The table lists the calculated surface energy, mean nearest-neighbour distance, work function and density of states near the Fermi level of 10 films that contain titanium. All values were obtained with PBEsol in the unnamed code.

<table>
<tr><th>crystal</th><th>crystal structure</th><th>film</th><th>surface energy (J/m²)</th><th>mean nearest-neighbour distance (Å)</th><th>work function (eV)</th><th>DOS within 0.2 eV of the Fermi level (states/eV per atom)</th></tr>
<tr><td>Hf2TiC3(110)</td><td>I4/mmm</td><td>9.0 Å</td><td>1.87</td><td>2.19</td><td>4.15</td><td>0.2</td></tr>
<tr><td>LiTiO2(11-20)</td><td>R-3m</td><td>7.2 Å</td><td>1.66</td><td>1.95</td><td>2.54</td><td>0.3</td></tr>
<tr><td>ZrTi4N5(100)</td><td>C2/m</td><td>17.5 Å</td><td>2.86</td><td>2.04</td><td>3.85</td><td>0.4</td></tr>
<tr><td>Ti2AlO5(001)</td><td>Cmcm</td><td>9.7 Å</td><td>1.54</td><td>1.84</td><td>3.10</td><td>0.6</td></tr>
<tr><td>Ti2SiC(010)</td><td>Pmc2_1</td><td>9.4 Å</td><td>2.38</td><td>2.17</td><td>4.30</td><td>0.6</td></tr>
<tr><td>TiAu4(101)</td><td>I4/m</td><td>6.7 Å</td><td>1.73</td><td>2.70</td><td>5.11</td><td>0.7</td></tr>
<tr><td>TiMoN(100)</td><td>Imma</td><td>6.2 Å</td><td>2.26</td><td>2.00</td><td>3.80</td><td>0.8</td></tr>
<tr><td>Ti2Al3Co3(11-20)</td><td>R3m</td><td>6.9 Å</td><td>1.53</td><td>2.46</td><td>3.91</td><td>1.0</td></tr>
<tr><td>TiNiSi(001)</td><td>Pnma</td><td>7.0 Å</td><td>2.89</td><td>2.37</td><td>4.03</td><td>1.0</td></tr>
<tr><td>TiAlRu2(110)</td><td>Heusler</td><td>4.3 Å</td><td>2.62</td><td>2.47</td><td>4.70</td><td>1.1</td></tr>
</table>

Across the table, the mean nearest-neighbour distance mostly increases with the work function. Compared with Ti2Al3Co3(11-20), Ti2SiC(010) has a larger work function (4.30 eV against 3.91 eV) but a mean nearest-neighbour distance that is smaller (2.17 Å against 2.46 Å). This pair runs against the tendency. A similar work function does not imply a similar mean nearest-neighbour distance: ZrTi4N5(100) has 3.85 eV and 2.04 Å, Ti2Al3Co3(11-20) has 3.91 eV and 2.46 Å. The mean nearest-neighbour distance is largest for TiAu4(101), at 2.70 Å, and smallest for Ti2AlO5(001), at 1.84 Å.